For each of 15 crystals of four elements, the table records the mean nearest-neighbour distance, formation energy, density and minimum direct gap as calculated with PBE in VASP 6.6.1.

```
crystal     structure  mean nearest-neighbour distance (Å)  formation energy (eV/atom)  density (g/cm³)  minimum direct gap (eV)
CaZnIN            R3m                                 2.53                     -0.5653            5.139                      0.2
Pb8Te3Se4S       P3m1                                 2.98                     -0.3968            6.261                      1.0
SbAs3Te5Se         Cm                                 2.83                     -0.0379            5.877                      0.3
HfTeH2O6          R-3                                 1.57                     -1.4945            7.211                      2.6
GeSnSb4Te8         P1                                 2.87                     -0.0693            5.764                      0.2
ZrTiSi2O8          P1                                 1.69                     -2.9758            2.056                      4.2
MgV2GeO8         Amm2                                 1.78                     -2.0307            3.827                      0.8
ZrAl2PbO6         R32                                 1.99                     -2.5420            6.912                      2.9
Pb4Te2SeS        C2/m                                 3.11                     -0.4698            7.803                      0.7
GeSn4Te4S         R3m                                 2.98                     -0.2495            5.916                      0.4
Na6IBrO2       P4/mmm                                 2.52                     -1.3590            3.061                      1.9
Na2TaNbN4        C2/m                                 2.22                     -0.8623            6.432                      1.1
CsCaIBr2         Pmma                                 3.14                     -1.9556            3.665                      3.8
Mg2Cd4SeS5       P3m1                                 2.53                     -0.8726            3.972                      1.5
Cd6TeSe2S3       P31m                                 2.62                     -0.5797            5.059                      0.5
```

In this table the highest formation energy belongs to SbAs3Te5Se (-0.0379 eV/atom) and the lowest to ZrTiSi2O8 (-2.9758 eV/atom). Crystals with a higher formation energy tend to have a smaller minimum direct gap, although the relation is not strict. One exception is Pb8Te3Se4S: its formation energy of -0.3968 eV/atom is higher than the -0.5797 eV/atom of Cd6TeSe2S3, but its minimum direct gap, 1.0 eV, is larger than that of Cd6TeSe2S3, 0.5 eV. Among the entries, 5 crystals contain oxygen. Their mean formation energy is -2.0804 eV/atom, while that of the others is -0.6059 eV/atom.

As a rule, PBE gives slightly larger volumes than those measured, and hence slightly lower densities.